### Table: minimum direct gaps of crystals that contain lutetium

For 9 crystals that contain lutetium, the minimum direct gaps were calculated with HSE06 in VASP 6.6.1. The results are given below. The crystal structures were relaxed with PBEsol before these calculations. Mean atomic masses are taken from the chemical formulas, not from the calculations.

```
crystal            minimum direct gap (eV)  mean atomic mass (u)
LuAlGa2O6 (R3)                       5.165                 43.74
LuYSc2O6 (P4/mmm)                    4.014                 44.98
Lu2Si2O7 (Fd-3m)                     7.236                 47.10
Lu2AlGaO6 (R3)                       6.140                 54.26
Lu2Zr2O7 (Fd-3m)                     3.907                 58.58
LaLuTa2O8 (P2)                       5.700                 66.98
LiLu4InS8 (F-43m)                    1.802                 77.01
CsLuS2 (P6_3/mmc)                    3.884                 93.00
LuCuAsI (P3m1)                       2.185                110.08
```

Of the crystals in the table, Lu2Si2O7 has the largest minimum direct gap, at 7.236 eV, and LiLu4InS8 has the smallest minimum direct gap, at 1.802 eV. Ranked by minimum direct gap, the crystals largely fall in the reverse order in mean atomic mass, but the match is not exact. Compare Lu2Si2O7 and LuAlGa2O6: the minimum direct gap is 7.236 eV for Lu2Si2O7 and 5.165 eV for LuAlGa2O6, so Lu2Si2O7 has the larger minimum direct gap. Its mean atomic mass is nevertheless higher, at 47.10 u against 43.74 u. Lu2AlGaO6 and LuYSc2O6 also run against the tendency. The minimum direct gap of Lu2AlGaO6 is larger, at 6.140 eV compared with 4.014 eV, but its mean atomic mass, 54.26 u, is higher than that of LuYSc2O6 (44.98 u). For Lu2Zr2O7 and CsLuS2, the minimum direct gap hardly differs (3.907 eV against 3.884 eV), whereas the mean atomic mass differs markedly (58.58 u against 93.00 u). Crystals that contain oxygen, 6 in total, average 5.360 eV in minimum direct gap, compared with 2.624 eV for the remaining ones.